Here we list 10 crystals that contain molybdenum together with their densities of states near the Fermi level. The values are results of r2SCAN calculations that we run in Quantum ESPRESSO 7.5. We take the structures from an earlier relaxation with PBEsol. Unlike the other values, the mean atomic mass follows directly from the formula.

| crystal | structure | mean atomic mass (u) | DOS within 0.2 eV of the Fermi level (states/eV per atom) |
|---|---|---|---|
| MoSi4C5 | P3m1 | 26.8 | 0.14 |
| ZrVMoSi6 | P2 | 45.2 | 0.34 |
| NbMoN2 | I4_1/amd | 54.2 | 0.57 |
| HfTiMoN3 | P3m1 | 60.7 | 0.46 |
| ZrHfMoN3 | Imm2 | 67.9 | 0.38 |
| Ni3Mo | Pmmn | 68.0 | 0.72 |
| FeMo | Cmme | 75.9 | 0.65 |
| CoMo3 | Pm-3n | 86.7 | 0.86 |
| W2Mo5 | C2/m | 121.1 | 0.52 |
| CoRe6Mo | P-6m2 | 159.0 | 0.78 |

In most cases, a higher density of states near the Fermi level goes together with a higher mean atomic mass. The tendency does not hold for Ni3Mo and W2Mo5. With 0.72 states/eV per atom against 0.52 states/eV per atom, Ni3Mo has the higher density of states near the Fermi level, yet its mean atomic mass (68.0 u) is lower than that of W2Mo5 (121.1 u). At the top of the range for density of states near the Fermi level stands CoMo3 with 0.86 states/eV per atom. At the bottom stands MoSi4C5 with 0.14 states/eV per atom. These results say nothing about whether every crystal here can actually be made. Some exist only on paper.